**Band gap and mean nearest-neighbour distance of films that contain tellurium**

Using the unnamed code with PBE, we obtained the band gap and mean nearest-neighbour distance of 11 films that contain tellurium, listed below.

```
crystal            crystal structure    film  band gap (eV)  mean nearest-neighbour distance (Å)
Mg6Te2SeS3(10-10)               P31m  19.2 Å           2.36                                 2.51
Ge2Sb2Te5(010)                    Cm   9.2 Å           0.00                                 2.81
Cd6TeSe2S3(10-10)               P31m   6.5 Å           1.77                                 2.55
HgZnTe2(11-20)                   R3m   9.1 Å           1.03                                 2.69
LaScTe(100)                   P4/nmm  11.1 Å           0.00                                 3.12
Ga2TeS2(100)                  I4_1md   7.2 Å           2.00                                 2.41
CrAgTe2(11-20)                   R3m   8.2 Å           0.00                                 2.68
ZnBe3TeSe2S(010)                  Cm   7.6 Å           1.95                                 2.17
Cd2Hg3Te3Se2(010)                 Cm   6.9 Å           0.95                                 2.71
Sc2GeTe3Se(100)                 Imm2  11.6 Å           0.62                                 2.70
PdTe2(001)                      Pa-3  16.9 Å           0.00                                 2.74
```

The band gap and the mean nearest-neighbour distance broadly move in opposite directions: where the band gap is larger, the mean nearest-neighbour distance is mostly smaller. The trend does not hold for Cd2Hg3Te3Se2(010) and CrAgTe2(11-20). Although Cd2Hg3Te3Se2(010) has the larger band gap (0.95 eV versus 0.00 eV), its mean nearest-neighbour distance of 2.71 Å is larger than the 2.68 Å of CrAgTe2(11-20). LaScTe(100) shows the largest mean nearest-neighbour distance in the table, at 3.12 Å, while ZnBe3TeSe2S(010) shows the smallest, at 2.17 Å.